Overview of the band gaps of crystals that contain tin

The following table contains calculated band gaps for 9 crystals that contain tin. The calculations were done with LDA in GPAW. The crystal structures had been relaxed with r2SCAN before these calculations. Unlike the other columns, the mean atomic mass was not calculated but obtained from the formula.

```
crystal            band gap (eV)  mean atomic mass (u)
Sn2SO5 (C2/m)                2.3                 43.68
Ni3AuSn2 (P6/mmm)            0.0                101.74
SnPbSeS (P4/mmm)             0.0                109.24
SnPbSeS (Amm2)               0.5                109.24
HfSnS4 (I-4m2)               0.8                 70.91
NiCu5Sn2 (Pmm2)              0.0                 76.73
Hf3SnO8 (Immm)               2.6                 65.18
Si2GeSnO8 (P3)               3.3                 31.29
AuSn (NiAs type)             0.0                157.84
```

Averaged over the 3 crystals that contain oxygen, the band gap is 2.7 eV. For the remaining crystals, the mean is 0.2 eV. There is a general tendency for the mean atomic mass to be lower when the band gap is larger. For SnPbSeS (Amm2) and NiCu5Sn2, the trend is reversed: SnPbSeS (Amm2) has the larger band gap of the two (0.5 eV and 0.0 eV), but the mean atomic mass of SnPbSeS (Amm2) (109.24 u) is higher than that of NiCu5Sn2 (76.73 u).